Using PET-OMat-S calculations run in UPET 0.3.1, the bulk modulus and Young's modulus were determined for 10 crystals that contain aluminium. The results are shown below. The mean atomic mass given in the table is not a calculated result but follows directly from the chemical formula.

| crystal | structure | bulk modulus (GPa) | mean atomic mass (u) | Young's modulus (GPa) |
|---|---|---|---|---|
| VMnCrAlO6 | R3 | 183.9 | 28 | 139 |
| Al5GaAsP5 | Cm | 79.9 | 36 | 75 |
| Mn6AlCuC2 | P4/mmm | 130.6 | 44 | 191 |
| AlGa2In2N5 | R3m | 145.4 | 47 | 204 |
| Ti4Al7Pt | Pmmm | 116.9 | 48 | 167 |
| AlGa2As3 | P3m1 | 61.8 | 65 | 98 |
| Al3InAg4Se8 | C2 | 49.5 | 79 | 42 |
| Al4InSb5 | Imm2 | 45.2 | 83 | 64 |
| Ta2Al3Ru3 | Pmmm | 190.1 | 93 | 152 |
| Y2AlGaPd8 | Cmmm | 127.1 | 94 | 120 |

On the whole, the bulk modulus follows the Young's modulus, with crystals of higher Young's modulus mostly showing a higher bulk modulus. Comparing Mn6AlCuC2 with VMnCrAlO6 shows a departure from the tendency: Mn6AlCuC2 has the higher Young's modulus (191 GPa versus 139 GPa) but the lower bulk modulus (130.6 GPa versus 183.9 GPa). Among all entries, the highest bulk modulus is found for Ta2Al3Ru3 and the lowest bulk modulus for Al4InSb5, with values of 190.1 GPa and 45.2 GPa respectively.